# Calculated degree of spin polarisation near the Fermi level and volume per atom for crystals of space group R-3m that contain oxygen

We calculated the degree of spin polarisation near the Fermi level and volume per atom of 6 crystals of space group R-3m that contain oxygen. The method was HSE06. The program was the unnamed code. The results are collected in the table below.

| crystal | degree of spin polarisation (%) | volume per atom (Å³) |
|---|---|---|
| Mn4C3O | 68 | 9.47 |
| NiAuO2 | 57 | 11.54 |
| VSnO2 | 9 | 13.57 |
| NiAgO2 | 100 | 11.49 |
| VPbO2 | 23 | 14.41 |
| NiCuO2 | 100 | 10.59 |

Look at NiAuO2 and NiAgO2. They nearly share the same volume per atom: 11.54 Å³ against 11.49 Å³. But the degree of spin polarisation near the Fermi level of NiAuO2 is 57 %, while that of NiAgO2 is 100 %. The volume per atom and the degree of spin polarisation near the Fermi level tend to move in opposite directions. Where the volume per atom is larger, the degree of spin polarisation near the Fermi level is usually lower. A few crystals may not follow this. Here is one exception. The volume per atom of NiAgO2 is 11.49 Å³, and that of Mn4C3O is 9.47 Å³. So NiAgO2 has the larger volume per atom. But the degree of spin polarisation near the Fermi level of NiAgO2 is higher: 100 %, compared with 68 % for Mn4C3O. Some crystals contain nickel. There are 3 of them. On average, their degree of spin polarisation near the Fermi level is 86 %. For the others, the average is 33 %.